A computational survey of longitudinal speed of sound, density, linear thermal expansion coefficient at 300 K and heat capacity at 300 K in crystals of space group P4/mmm

This table lists 11 crystals of space group P4/mmm together with their longitudinal speed of sound, density, linear thermal expansion coefficient at 300 K and heat capacity at 300 K, each computed with PET-OMAD-S as implemented in UPET 0.3.1.

| crystal | longitudinal speed of sound (km/s) | density (g/cm³) | linear thermal expansion at 300 K (×10⁻⁶/K) | isobaric heat capacity at 300 K (J/(K·mol of atoms)) |
|---|---|---|---|---|
| TaNbNi2 | 4.9 | 11.72 | 11 | 24 |
| RbKBr2 | 2.8 | 3.12 | 42 | 26 |
| Ba2SeS | 3.8 | 4.76 | 16 | 25 |
| ZrTaCN | 6.5 | 10.89 | 6 | 19 |
| SrCa | 3.2 | 2.31 | 23 | 25 |
| Ba2TeSe | 3.4 | 5.15 | 17 | 25 |
| K2HF | 4.4 | 2.05 | 38 | 22 |
| SrPbF4 | 4.2 | 6.21 | 22 | 24 |
| ZrHfN2 | 6.5 | 10.69 | 6 | 20 |
| Cd3SnTe4 | 3.3 | 7.20 | 20 | 25 |
| GaAlN2 | 8.9 | 5.83 | 10 | 19 |

In broad terms, the linear thermal expansion coefficient at 300 K tends to be smaller where the density is higher. Comparing SrPbF4 with Ba2SeS illustrates a departure from the trend. With a density of 6.21 g/cm³ against 4.76 g/cm³, SrPbF4 might be expected to follow the pattern, yet its linear thermal expansion coefficient at 300 K of 22 ×10⁻⁶/K is larger than the 16 ×10⁻⁶/K found for Ba2SeS.